### Densities of states near the Fermi level for a set of crystals of space group P-3m1

Using WC in FLEUR MaX-R8.1, we obtained the densities of states near the Fermi level of 11 crystals of space group P-3m1. The table shows them. Structural relaxation was done separately, with PBEsol. The mean atomic mass is not a calculated result. It follows from the formula.

```
crystal   DOS within 0.2 eV of the Fermi level (states/eV per atom)  mean atomic mass (u)
SrAl2Ge2                                                       0.12                    57
Al3Pd2                                                         0.23                    59
Hf2TaC3                                                        0.23                    96
Hf2TiN3                                                        0.34                    74
Zr2TiN3                                                        0.34                    45
Cd3Pd2                                                         0.38                   110
Ti2WN3                                                         0.47                    54
Ti2CrN3                                                        0.47                    32
Ti2MoN3                                                        0.51                    39
VMnAs2                                                         0.80                    64
Fe3Co2Pt                                                       1.06                    80
```

In this table, mean atomic mass and density of states near the Fermi level show no clear relation. In the series Ti2CrN3 0.47 states/eV per atom, Ti2MoN3 0.51 states/eV per atom, Ti2WN3 0.47 states/eV per atom, one element moves down its group. The density of states near the Fermi level does not change in one direction. The density of states near the Fermi level is highest for Fe3Co2Pt, at 1.06 states/eV per atom, and lowest for SrAl2Ge2, at 0.12 states/eV per atom.